The following table gives longitudinal speed of sound, lattice parameter a and maximum zone-centre phonon frequency without LO shift for 6 crystals of space group P6_222. The values were obtained from PBE calculations performed with VASP 6.6.1.

| crystal | longitudinal speed of sound (km/s) | a (Å) | max. phonon at Γ, no LO shift (cm⁻¹) |
|---|---|---|---|
| TiO2 | 6.610 | 5.756 | 952.9 |
| WPb2 | 3.020 | 5.572 | 147.7 |
| WSn2 | 4.319 | 5.248 | 204.9 |
| SiO2 | 8.577 | 5.107 | 1162.4 |
| WSi2 | 6.541 | 4.615 | 408.4 |
| MoSi2 | 8.091 | 4.614 | 404.9 |

In terms of maximum zone-centre phonon frequency without LO shift, SiO2 (1162.4 cm⁻¹) and WPb2 (147.7 cm⁻¹) mark the two ends of the range. The table shows a tendency for maximum zone-centre phonon frequency without LO shift and longitudinal speed of sound to increase together: where the maximum zone-centre phonon frequency without LO shift is higher, the longitudinal speed of sound is mostly higher. The tendency does not hold for TiO2 compared with MoSi2. Although the maximum zone-centre phonon frequency without LO shift of TiO2 is higher, 952.9 cm⁻¹ as opposed to 404.9 cm⁻¹, its longitudinal speed of sound of 6.610 km/s is lower than the 8.091 km/s of MoSi2. The 3 crystals that contain tungsten have a mean maximum zone-centre phonon frequency without LO shift of 253.7 cm⁻¹, compared with 840.1 cm⁻¹ for the rest.